# Calculated volume per atom and density of crystals of space group P6_3/mmc

The volume per atom and density given here for 16 crystals of space group P6_3/mmc were obtained by calculation, with r2SCAN+D3(BJ)-ATM as the method and the unnamed code as the code. The mean atomic mass is not a calculated result. It follows directly from the chemical formula.

```
crystal  mean atomic mass (u)  volume per atom (Å³)  density (g/cm³)
InS                     73.44                 26.65            4.576
CuScO2                  35.12                 12.61            4.625
AlCuSe2                 62.12                 21.65            4.764
GaTe                    98.66                 30.70            5.337
InTe                   121.21                 36.33            5.540
Ga2O3                   37.49                 10.14            6.142
NbSe2                   83.62                 22.57            6.152
WS2                     82.65                 18.21            7.539
ScAuO2                  68.48                 13.70            8.303
WSe2                   113.93                 20.82            9.087
Cu3Sn                   77.34                 13.88            9.252
TaO2                    70.98                 12.45            9.471
GdZnTl                 142.34                 22.89           10.326
WO2                     71.95                 11.50           10.391
DyZnTl                 144.09                 22.82           10.484
W2N3                    81.94                 11.25           12.095
```

As a broad tendency, the crystals with a larger volume per atom are also the ones with a higher mean atomic mass, though not in every case. A counterexample appears with AlCuSe2 and W2N3: with 21.65 Å³ against 11.25 Å³, AlCuSe2 has the larger volume per atom, and still its mean atomic mass is lower, at 62.12 u compared with 81.94 u.

The tendency is broken by InS and WSe2 as well, since InS has the larger volume per atom (26.65 Å³ against 20.82 Å³) while its mean atomic mass, 73.44 u, is lower than the 113.93 u of WSe2. The largest volume per atom in this set belongs to InTe (36.33 Å³), and the smallest volume per atom belongs to Ga2O3 (10.14 Å³).